For 8 crystals of three elements I ran TPSS calculations in VASP. The table gives the resulting transverse speed of sound and band gap.

```
crystal,transverse speed of sound (km/s),band gap (eV)
LiRuN (P6_3mc),2.4,0.288
MgAgSn (half-Heusler),1.9,0.000
V4CN3 (Pm-3m),5.3,0.000
HfTeF2 (P4/mmm),2.6,0.186
Al4SbAs3 (P-43m),3.1,0.828
KPbF3 (cubic perovskite),1.8,3.132
NaLiCl2 (P4/mmm),2.9,5.719
TaFeSb (half-Heusler),2.9,0.898
```

Sorting by band gap gives no clear order in the transverse speed of sound. The transverse speed of sound is highest for V4CN3, with 5.3 km/s, and lowest for KPbF3, with 1.8 km/s.